This table contains 10 crystals of space group F-43m. Their shear modulus, effective electron mass and elastic constant C11 were not taken from experiment but calculated with PBEsol in Quantum ESPRESSO 7.5. Calculations like these leave open whether all of the crystals can be made, and some of them exist only on paper.

| crystal | shear modulus (GPa) | electron mass (mₑ) | C11 (GPa) |
|---|---|---|---|
| CaSO4 | 5.44 | 0.71 | 51 |
| MgZnAl4Te8 | 21.53 | 0.61 | 68 |
| LiZrAlPd | 70.63 | 1.06 | 182 |
| Sc4ZnCdO8 | 64.24 | 0.38 | 220 |
| ZnGa4CdO8 | 64.20 | 0.22 | 232 |
| ZnAl4CdO8 | 80.24 | 0.32 | 261 |
| Hf5GeN8 | 107.18 | 0.59 | 349 |
| Si4GePbN8 | 159.36 | 0.20 | 373 |
| HfSi4GeN8 | 140.62 | 0.31 | 382 |
| BaTaSbO6 | 117.39 | 0.36 | 406 |

For most crystals in the table, a higher elastic constant C11 is accompanied by a smaller effective electron mass. One deviation is found for BaTaSbO6 and ZnGa4CdO8. The elastic constant C11 is 406 GPa for BaTaSbO6 and 232 GPa for ZnGa4CdO8, while the effective electron mass is 0.36 mₑ and 0.22 mₑ, so the effective electron mass of BaTaSbO6 is larger despite its higher elastic constant C11. Averaged over the 3 crystals that contain aluminium, the effective electron mass is 0.66 mₑ. For the other crystals the average is 0.40 mₑ. Of all entries, LiZrAlPd has the largest effective electron mass, at 1.06 mₑ, and Si4GePbN8 the smallest, at 0.20 mₑ.